## Shear modulus, Poisson's ratio and density of states near the Fermi level across a set of crystals of three elements

The table covers 17 crystals of three elements. For each one it lists the shear modulus, Poisson's ratio and density of states near the Fermi level, as calculated in GPAW 26.7.0 with PBEsol.

| crystal | shear modulus (GPa) | Poisson's ratio | DOS within 0.2 eV of the Fermi level (states/eV per atom) |
|---|---|---|---|
| InAgAu (half-Heusler) | 1.1 | 0.4937 | 0.39 |
| Ga2InCu (P4/mmm) | 4.0 | 0.4715 | 0.42 |
| Li2CdPt (F-43m) | 15.6 | 0.4033 | 0.31 |
| MgCuSe2 (P-6m2) | 14.2 | 0.3954 | 0.44 |
| CaAuAs (half-Heusler) | 19.8 | 0.3709 | 0.06 |
| TiTaRu2 (P4/mmm) | 85.5 | 0.3472 | 0.78 |
| TiTaGe2 (R-3m) | 51.6 | 0.3362 | 0.59 |
| LiLaAg2 (P4/mmm) | 18.0 | 0.3334 | 0.64 |
| RuMoGe (P-6m2) | 101.3 | 0.3247 | 0.37 |
| CaAuSb (half-Heusler) | 31.5 | 0.2944 | 0.08 |
| MnAl2Mo3 (P4mm) | 100.0 | 0.2878 | 0.67 |
| TiAl5Rh (P4/mmm) | 68.2 | 0.2637 | 0.39 |
| SrCrO2 (P4/mmm) | 67.3 | 0.2631 | 0.73 |
| ZrVN2 (R-3m) | 167.6 | 0.2570 | 0.48 |
| TaAl2Cu (P4/mmm) | 93.3 | 0.2473 | 0.26 |
| Ta3MoC4 (Pmmm) | 216.6 | 0.2401 | 0.39 |
| TiBeSi (P6_3/mmc) | 108.3 | 0.1984 | 0.28 |

A higher Poisson's ratio usually goes with a lower shear modulus in this table. This is a tendency, and it has exceptions. A counterexample is TiTaRu2, which has a higher Poisson's ratio than CaAuSb (0.3472 against 0.2944) and still a shear modulus that is higher (85.5 GPa against 31.5 GPa). The shear modulus runs from 1.1 GPa for InAgAu up to 216.6 GPa for Ta3MoC4.